Crystals of space group P4mm: density, density of states near the Fermi level and maximum atomic spin moment

I used GPAW with PBE to calculate the density, density of states near the Fermi level and maximum atomic spin moment of 9 crystals of space group P4mm, and the table lists the results.

| crystal | density (g/cm³) | DOS within 0.2 eV of the Fermi level (states/eV per atom) | max. spin moment of an atom (μB) |
|---|---|---|---|
| CoNiSiGe | 7.487 | 0.577 | 0.43 |
| FeCoSiGe | 7.703 | 0.513 | 0.55 |
| Co3PtSi4 | 8.140 | 0.801 | 0.69 |
| Ni2PdPt | 13.073 | 1.368 | 0.83 |
| AlCoAgPt | 11.123 | 0.926 | 1.13 |
| Cd3CoNi3Ag | 9.183 | 1.062 | 1.69 |
| TiFeCoCu | 7.428 | 0.733 | 1.98 |
| FeCo3Ni3Pt | 10.697 | 1.128 | 2.73 |
| Fe2CoNi2Pt5 | 15.328 | 1.077 | 2.94 |

A higher density of states near the Fermi level usually goes together with a higher density in this table. The tendency does not hold for TiFeCoCu and FeCoSiGe. The density of states near the Fermi level is 0.733 states/eV per atom for TiFeCoCu and 0.513 states/eV per atom for FeCoSiGe, so it is higher for TiFeCoCu, whereas the density of TiFeCoCu (7.428 g/cm³) is lower than that of FeCoSiGe (7.703 g/cm³).

Averaged over the 3 crystals that contain silicon, the density of states near the Fermi level is 0.630 states/eV per atom. For the rest of the table, the mean is 1.049 states/eV per atom. Of the crystals in the table, Ni2PdPt has the highest density of states near the Fermi level (1.368 states/eV per atom) and FeCoSiGe the lowest (0.513 states/eV per atom). Cd3CoNi3Ag and Fe2CoNi2Pt5 are almost alike in density of states near the Fermi level, at 1.062 states/eV per atom and 1.077 states/eV per atom, while their density differs clearly, being 9.183 g/cm³ for Cd3CoNi3Ag and 15.328 g/cm³ for Fe2CoNi2Pt5. Measured volumes are usually slightly smaller than those from PBE, and the calculated densities are accordingly slightly too low.